Crystals of space group P-6m2: calculated minimum direct gaps

The following table summarises minimum direct gaps for 6 crystals of space group P-6m2. The values were computed in PySCF 2.15.1 at the LDA level. Prior to these calculations, the structures had been relaxed with r2SCAN+rVV10. Mean atomic masses were determined from the formulae and are not outputs of the calculations.

| crystal | minimum direct gap (eV) | mean atomic mass (u) |
|---|---|---|
| ScPbSbBr2 | 0.59 | 107 |
| ScPbAsBr2 | 0.86 | 97 |
| ScPbPBr2 | 0.97 | 89 |
| Al2B2PN3 | 0.33 | 19 |
| AlBN2 | 2.34 | 16 |
| BN | 4.28 | 12 |

On the whole, the mean atomic mass is lower where the minimum direct gap is larger, although the tendency is not strict. An exception is seen for ScPbAsBr2 and Al2B2PN3: ScPbAsBr2 has the larger minimum direct gap of the two (0.86 eV against 0.33 eV), yet its mean atomic mass is higher (97 u against 19 u). With one element moved down its group and the rest kept, the minimum direct gap drops step by step (ScPbPBr2 0.97 eV, ScPbAsBr2 0.86 eV, ScPbSbBr2 0.59 eV). Values of the minimum direct gap range from 0.33 eV for Al2B2PN3 to 4.28 eV for BN. A mean minimum direct gap of 0.81 eV is obtained for the 3 crystals that contain lead, compared with 2.32 eV for the rest.